Calculated refractive index and band gap for crystals that contain phosphorus

The refractive index and band gap of 7 crystals that contain phosphorus were computed at the r2SCAN+D3(BJ)-ATM level with the unnamed plane-wave code. The table below collects the results. The crystal structures had been relaxed with r2SCAN before these calculations.

| crystal | long-wavelength refractive index | band gap (eV) |
|---|---|---|
| Ba3P2O8 (R-3m) | 1.8 | 5.93 |
| Ac2PH2Br (P-3m1) | 2.5 | 1.96 |
| Ac4AsPH4Br2 (C2/m) | 2.6 | 1.90 |
| Al2Ga3InP6 (C2) | 3.0 | 1.88 |
| AlGaIn2P4 (Cm) | 3.0 | 1.66 |
| Al2Ga2As3P (P-4m2) | 3.1 | 1.59 |
| AlGa3InBP6 (P1) | 3.1 | 1.49 |

- As a tendency, the band gap was smaller for crystals with a higher refractive index.
- Of the entries, 4 contain gallium. Their mean band gap was 1.66 eV, compared with 3.26 eV for the others.
- The largest band gap was found for Ba3P2O8, at 5.93 eV. The smallest band gap belonged to AlGa3InBP6, at 1.49 eV.